**Density of states near the Fermi level and Fermi velocity of crystals of three elements**

Here are the density of states near the Fermi level and Fermi velocity of 12 crystals of three elements, as obtained from PBEsol calculations with Quantum ESPRESSO. These runs start from structures that had already been relaxed with PBE. Unlike the other columns, the mean atomic mass comes from the formula, not from the calculations.

```
crystal,structure,DOS within 0.2 eV of the Fermi level (states/eV per atom),mean atomic mass (u),mean Fermi velocity (×10⁵ m/s)
In2CuSn,P3m1,0.5,103,8.71
TaWMo,Fmm2,0.5,154,7.49
Al2PtRh,P4/mmm,0.4,88,5.80
Ta2SiC,R-3m,0.7,100,5.11
HfVN2,P4/mmm,0.7,64,3.73
CdHgO2,P4/mmm,0.2,86,3.56
TiCrH,Amm2,0.8,34,3.26
CoNiPd,I4mm,1.1,75,3.07
Co2PdPt,Cmmm,1.2,105,3.06
CoNiRu,P3m1,1.4,73,2.92
NiPdPt2,Pmmm,1.6,139,2.67
TiVC,P3m1,1.1,37,2.09
```

TiVC sits at the low end with a Fermi velocity of 2.09 ×10⁵ m/s, and In2CuSn at the high end with 8.71 ×10⁵ m/s. There is a tendency for the Fermi velocity to be lower where the density of states near the Fermi level is higher.

In2CuSn has a higher density of states near the Fermi level than CdHgO2 (0.5 states/eV per atom vs. 0.2 states/eV per atom), yet the Fermi velocity of In2CuSn is higher: 8.71 ×10⁵ m/s vs. 3.56 ×10⁵ m/s. CoNiRu and TiVC are another exception: CoNiRu has the higher density of states near the Fermi level (1.4 states/eV per atom against 1.1 states/eV per atom), yet its Fermi velocity is higher, at 2.92 ×10⁵ m/s compared with 2.09 ×10⁵ m/s for TiVC.